**Table of degrees of spin polarisation near the Fermi level for crystals of four elements**

This table collects calculated degrees of spin polarisation near the Fermi level for 11 crystals of four elements. The method throughout is LDA, and the program is SIESTA 5.4.2. The crystal structures were relaxed beforehand with PBEsol, a different method from the one used for the values here. The mean atomic mass listed here follows from the formula alone and is not an output of the calculations.

| crystal | mean atomic mass (u) | degree of spin polarisation (%) |
|---|---|---|
| Mg2MnFeO6 (P4/mmm) | 25.54 | 16 |
| Sr2FeNiO6 (Fm-3m) | 38.58 | 58 |
| BaHfFe2O6 (P4/mmm) | 52.35 | 57 |
| MnFeCo3Ni3 (P4mm) | 57.96 | 16 |
| ZrHfCrN3 (I4mm) | 60.62 | 4 |
| BaHfFeO4 (I4mm) | 62.24 | 69 |
| HfCrRuN3 (I4mm) | 62.26 | 56 |
| NbFeCo3Cu3 (P-4m2) | 64.52 | 65 |
| Fe3CoNiPd (Amm2) | 65.26 | 46 |
| Co3Ni2IrRu2 (Pmmm) | 86.07 | 13 |
| Co2Pt2SiGe (P-6m2) | 101.46 | 11 |

Among these crystals the degree of spin polarisation near the Fermi level is highest for BaHfFeO4 and lowest for ZrHfCrN3, with values of 69 % and 4 %. The degree of spin polarisation near the Fermi level does not follow the mean atomic mass in any clear way across the crystals listed. For the 7 crystals that contain iron, the mean degree of spin polarisation near the Fermi level comes to 47 %. The remaining crystals give a mean of 21 %.